### Formation energy, shear modulus and bulk modulus of crystals of space group Cc

For this part of the report, 13 crystals of space group Cc were calculated with PET-OMAD-S in UPET, and their formation energy, shear modulus and bulk modulus are given in the table. The column with the mean atomic mass was added from the formulas and was not an output of the calculations.

| crystal | mean atomic mass (u) | formation energy (eV/atom) | shear modulus (GPa) | bulk modulus (GPa) |
|---|---|---|---|---|
| Si2Ge3Sn | 65 | 0.0370 | 35 | 66 |
| TiAl2WSn2 | 87 | 0.0078 | 46 | 90 |
| Ag2HgSnTe3S | 119 | −0.1127 | 12 | 44 |
| CdAg2SnTe3S | 108 | −0.1824 | 13 | 43 |
| GaIn2AsP2 | 73 | −0.2514 | 32 | 65 |
| GaCuTeSe | 85 | −0.3295 | 24 | 59 |
| Sr2Hf2Pb2As | 146 | −0.4487 | 23 | 47 |
| Al3As2P | 44 | −0.4751 | 38 | 72 |
| GaInS3 | 56 | −0.6087 | 17 | 25 |
| AlGaInN3 | 42 | −0.7002 | 86 | 168 |
| BaSbCl | 98 | −1.0681 | 8 | 26 |
| TaNb2P3 | 77 | −1.0785 | 98 | 185 |
| YScAlN3 | 34 | −1.6346 | 52 | 145 |

TaNb2P3 had the highest bulk modulus of all the crystals, 185 GPa, whereas the bulk modulus of GaInS3 was the lowest, 25 GPa. Crystals with a higher bulk modulus tended to have a higher shear modulus as well. Ag2HgSnTe3S and GaInS3 went against this. With 44 GPa, Ag2HgSnTe3S had a higher bulk modulus than GaInS3, which had 25 GPa. Even so, the shear modulus of Ag2HgSnTe3S, 12 GPa, was lower than that of GaInS3, 17 GPa. For the 4 crystals that contain aluminium, the mean bulk modulus came to 119 GPa, compared with 62 GPa for all the others.